Data on crystals that contain platinum: Young's modulus, volume per atom and maximum zone-centre phonon frequency without LO shift

Calculated with MACE-MPA-0 in MACE, the Young's modulus, volume per atom and maximum zone-centre phonon frequency without LO shift of 10 crystals that contain platinum are set out below.

```
crystal             Young's modulus (GPa)  volume per atom (Å³)  max. phonon at Γ, no LO shift (cm⁻¹)
CoPd2PtGe4 (Pm)                     133.1                15.664                                 232.5
HfCo2Pt2 (I4/mmm)                    99.1                15.764                                 182.3
MnNi9PdPt (P4mm)                    235.8                11.934                                 240.3
Fe3Ni3Pt2 (P4mm)                    220.3                12.748                                 239.0
MnFe3NiPt3 (P2/m)                   217.9                13.690                                 257.9
MnPt3 (Cu3Au type)                  242.6                15.166                                 187.7
Fe9Ni2Pt (P4/mmm)                   175.2                12.232                                 255.6
InPtSn (Pmmn)                        77.5                22.849                                 154.2
CoHgPt2O4 (P2/m)                    115.1                12.815                                 546.0
Co2Ni9Pt (P4/mmm)                   266.8                11.399                                 257.1
```

Of the crystals listed, InPtSn has the largest volume per atom (22.849 Å³) and Co2Ni9Pt the smallest volume per atom (11.399 Å³). There is a general tendency for a larger volume per atom to be accompanied by a lower Young's modulus.

MnPt3 is an exception: its volume per atom is larger than that of Fe9Ni2Pt (15.166 Å³ against 12.232 Å³), yet its Young's modulus is higher (242.6 GPa against 175.2 GPa). The mean volume per atom is 12.401 Å³ for the 5 crystals that contain nickel and 16.452 Å³ for the remainder.